The table lists the band gaps of 19 crystals that contain aluminium, calculated with r2SCAN+D3(BJ) in GPAW. Values of the mean atomic mass were obtained from the formula, not from the calculations.

| crystal | structure | band gap (eV) | mean atomic mass (u) |
|---|---|---|---|
| AlGa2In5Te3Se5 | Pm | 0.79 | 94.9 |
| AlPTe4 | I222 | 0.00 | 94.7 |
| Al2CuAgTe4 | I-4 | 1.65 | 92.0 |
| AlCuTe2 | P3m1 | 0.00 | 86.4 |
| AlGa3Sb2As2 | Cm | 0.35 | 78.7 |
| AlGaSeS | P3m1 | 1.61 | 51.9 |
| AlAs | zinc blende | 1.80 | 51.0 |
| AlB3As4 | Pmm2 | 0.24 | 44.9 |
| Al2As3P4N3 | P3m1 | 0.00 | 37.1 |
| Li4AlGa3C4 | P-43m | 1.45 | 26.0 |
| AlB3As2N6 | P3m1 | 0.00 | 24.4 |
| AlP2N3 | P-3m1 | 0.00 | 21.8 |
| AlB3P2N2 | P2_1/m | 1.24 | 18.7 |
| AlB3P2N2 | Cm | 0.00 | 18.7 |
| Al2B2PN3 | P3m1 | 0.00 | 18.6 |
| AlB2PN2 | Cm | 0.37 | 17.9 |
| Al2B4PN5 | P3m1 | 0.83 | 16.5 |
| Al3B5N8 | P3m1 | 0.00 | 15.4 |
| AlB2N3 | P-3m1 | 0.49 | 15.1 |

For the 4 crystals that contain gallium, the mean band gap is 1.05 eV. For the remaining crystals it is 0.44 eV. Sorting the crystals by band gap does not produce any clear ordering in mean atomic mass.